Bulk modulus, Debye temperature and longitudinal speed of sound in crystals of space group Pmmm

The following table gives bulk modulus, Debye temperature and longitudinal speed of sound for 12 crystals of space group Pmmm. Each value is a calculated one. The method is MACE-MPA-0, and the program is MACE.

\begin{tabular}{lrrr}
\hline
crystal & bulk modulus (GPa) & elastic Debye temperature (K) & longitudinal speed of sound (km/s) \\
\hline
ZrHfTi2N4 & 261 & 606 & 7.39 \\
Ti3TaO8 & 193 & 593 & 7.44 \\
HfTi2NbO8 & 203 & 552 & 7.31 \\
Fe6Co5Ni & 201 & 502 & 6.35 \\
Nb3Al5 & 155 & 474 & 6.86 \\
Mn5Fe3Co4 & 110 & 466 & 5.12 \\
CdCoO2 & 133 & 400 & 5.42 \\
CoNi2Pt & 208 & 386 & 5.11 \\
Sc2ZrAs2Se2 & 76 & 351 & 5.18 \\
Al6Cu5Rh & 133 & 348 & 5.46 \\
NbCoRuMo & 225 & 346 & 5.57 \\
AlFePdRh & 186 & 318 & 5.32 \\
\hline
\end{tabular}

The Debye temperature is highest for ZrHfTi2N4, at 606 K. It is lowest for AlFePdRh, at 318 K. There is a trend between the Debye temperature and the longitudinal speed of sound. Crystals with a higher Debye temperature mostly show a higher longitudinal speed of sound. Mn5Fe3Co4 and NbCoRuMo go against this trend. Mn5Fe3Co4 has the higher Debye temperature of the two, 466 K against 346 K. Yet its longitudinal speed of sound is lower: 5.12 km/s against 5.57 km/s. With 474 K and 466 K, Nb3Al5 and Mn5Fe3Co4 hardly differ in Debye temperature. In longitudinal speed of sound they clearly do, with 6.86 km/s and 5.12 km/s. Among these crystals, 3 contain titanium. Their mean Debye temperature is 584 K. For the rest it is 399 K.